Consider the 7 films with (11-20) faces in the table below, whose minimum direct gap and electron affinity have been obtained from HSE06@PBE calculations run in GPAW. The crystal structures used here had been relaxed beforehand with another method, PBE.

\begin{tabular}{lrrrr}
\hline
crystal & crystal structure & film & minimum direct gap (eV) & electron affinity (eV) \\
\hline
AlGaO3(11-20) & R-3 & 4.9 Å & 3.62 & 4.487 \\
Mg2PBr(11-20) & R3m & 16.9 Å & 1.59 & 3.959 \\
ZnSiN2(11-20) & R-3m & 8.5 Å & 2.50 & 3.744 \\
ZnS(11-20) & P6\_3mc & 3.8 Å & 4.12 & 2.964 \\
MgSiN2(11-20) & P3m1 & 9.3 Å & 3.00 & 2.663 \\
KNaCl2(11-20) & R-3m & 8.5 Å & 5.65 & 1.465 \\
LuF3(11-20) & P-3m1 & 5.8 Å & 9.16 & 1.367 \\
\hline
\end{tabular}

There is a general tendency for the minimum direct gap to be smaller in crystals whose electron affinity is larger, even if not every pair follows it. One exception is AlGaO3(11-20) compared with ZnSiN2(11-20). Its electron affinity of 4.487 eV exceeds the 3.744 eV of ZnSiN2(11-20), while its minimum direct gap of 3.62 eV is larger than the 2.50 eV of ZnSiN2(11-20). Of all the crystals in the table, AlGaO3(11-20) has the largest electron affinity, 4.487 eV, and LuF3(11-20) the smallest, 1.367 eV.